You'll find 17 crystals that contain lead listed below together with their formation energy and maximum atomic spin moment, each calculated with PBE+U using VASP.

| crystal | structure | formation energy (eV/atom) | max. spin moment of an atom (μB) |
|---|---|---|---|
| YMn3Pb2O8 | P4/mmm | -2.16 | 4.11 |
| ZrV6Pb2O18 | P1 | -2.33 | 1.03 |
| V2CdPb2O8 | P2_1/m | -2.00 | 0.00 |
| V2SnPbO7 | Ima2 | -2.11 | 1.91 |
| SrNi2PbO6 | Amm2 | -1.42 | 1.44 |
| Fe3Ag2Pb2O6 | C2/m | -0.93 | 3.59 |
| Eu3Ag6Pb5 | Pmmn | -0.24 | 6.76 |
| Cs4Ni3PbF12 | R-3m | -2.69 | 1.83 |
| ZrV4Pb5O15 | Pmm2 | -2.27 | 1.04 |
| SrV2PbO6 | Amm2 | -2.50 | 1.01 |
| V2Cd2PbO8 | R-3m | -1.92 | 0.00 |
| LiCoPbF6 | P321 | -2.62 | 3.26 |
| Ni2PbSb3O8 | Ama2 | -1.52 | 1.78 |
| LiFePbF6 | P-31c | -2.83 | 4.42 |
| MnPbF5 | C2/c | -2.77 | 3.84 |
| CrPb2O4 | I4_1/acd | -1.67 | 2.67 |
| Ni3Ag2Pb2O6 | P-31m | -0.69 | 1.47 |

There is no obvious link between the maximum atomic spin moment and the formation energy here. Averaged over the 6 crystals that contain vanadium, the maximum atomic spin moment is 0.83 μB. For the others it is 3.20 μB.